**Table of minimum direct gaps for crystals of space group C2**

The minimum direct gaps given here for 19 crystals of space group C2 came from PW91 calculations run in GPAW 26.7.0. The crystal structures had been relaxed with PBEsol before these calculations. Mean atomic masses were taken from the formulas, not from the calculations.

| crystal | mean atomic mass (u) | minimum direct gap (eV) |
|---|---|---|
| Zn6Te5Se | 92.44 | 1.2 |
| HfSnSe2S2 | 86.54 | 1.1 |
| Sn2Se3S | 84.40 | 1.2 |
| ZrHfSe2S2 | 81.96 | 2.0 |
| Sc4Te3Se3 | 79.95 | 0.8 |
| HfTiSe2S2 | 74.74 | 1.7 |
| Ge2Se3S | 69.04 | 1.7 |
| Hf3GeO8 | 61.34 | 4.8 |
| LiCu4BiO4 | 53.41 | 1.0 |
| Hf3Si3N8 | 52.27 | 1.8 |
| Y2TaNbO8 | 48.30 | 3.9 |
| SnSiO4 | 35.13 | 3.1 |
| LaScSi2O7 | 32.00 | 4.9 |
| ZrTi2O6 | 31.44 | 3.9 |
| Si2GeSnO8 | 31.29 | 3.5 |
| Si3Ge3N8 | 29.59 | 3.1 |
| YScSi2O7 | 27.46 | 5.0 |
| Si2GeO6 | 24.98 | 5.0 |
| CO2 | 14.67 | 7.6 |

The minimum direct gap ranged from 0.8 eV for Sc4Te3Se3 to 7.6 eV for CO2. A higher mean atomic mass tended to go with a smaller minimum direct gap in this table.

ZrHfSe2S2 and LiCu4BiO4 did not fit this. The mean atomic mass of ZrHfSe2S2 was higher (81.96 u against 53.41 u), but its minimum direct gap, 2.0 eV, was larger than the 1.0 eV of LiCu4BiO4. Another exception was found for Hf3GeO8, which had a higher mean atomic mass than Si3Ge3N8 (61.34 u and 29.59 u) but a minimum direct gap that was larger (4.8 eV and 3.1 eV). The 10 crystals that contain oxygen averaged 4.3 eV in minimum direct gap, while all other crystals averaged 1.6 eV.